Computed elastic constant C33, mean nearest-neighbour distance and elastic constant C12 for crystals of space group P6_3mc

The table lists 9 crystals of space group P6_3mc. For each crystal it gives the elastic constant C33, mean nearest-neighbour distance and elastic constant C12. All values were calculated with MACE-MPA-0 in MACE 0.3.16.

```
crystal,C33 (GPa),mean nearest-neighbour distance (Å),C12 (GPa)
VGaC2,238.6,1.92,137.7
MoC,117.7,2.02,361.8
NbCrAlC,285.5,2.20,123.8
TiAlWC,347.0,2.26,159.4
NbAlWC,254.1,2.29,145.9
MgZnSe2,88.1,2.52,40.1
MgScPtSi,192.9,2.66,128.0
CaIn2SbP,65.7,2.82,23.2
MgHgTe2,56.9,2.84,28.6
```

The mean nearest-neighbour distance ranges from 1.92 Å to 2.84 Å. The low end is VGaC2. The high end is MgHgTe2. The elastic constant C12 mostly falls as the mean nearest-neighbour distance grows. A few crystals may break this pattern. TiAlWC and VGaC2 go against this tendency. TiAlWC has the larger mean nearest-neighbour distance, 2.26 Å against 1.92 Å. Yet its elastic constant C12 is higher, 159.4 GPa against 137.7 GPa.

Whether each of these crystals can be made remains open. Such calculations do not answer it. Some exist only on paper.